What follows is a table of 6 crystals that contain cobalt. For each, the density, Debye temperature and Poisson's ratio come from calculations with PBE, carried out in CP2K.

```
crystal      structure  density (g/cm³)  elastic Debye temperature (K)  Poisson's ratio
AlCoCu            Pmmm              5.8                            441             0.29
MnAlCoSi         F-43m              6.3                            641             0.26
TiCoSb    half-Heusler              7.3                            402             0.28
Al2CoCu         P4/mmm              5.9                            473             0.31
NbCo3       Cu3Au type              9.3                            551             0.27
Co2NCl           P-4m2              5.4                            326             0.38
```

There is a general tendency in the table for a higher Poisson's ratio to go along with a lower density. Compare TiCoSb and MnAlCoSi: the Poisson's ratio is higher for TiCoSb (0.28, against 0.26), while the density is higher (7.3 g/cm³, against 6.3 g/cm³). The 3 crystals that contain aluminium have a mean density of 6.0 g/cm³, while the rest average 7.3 g/cm³.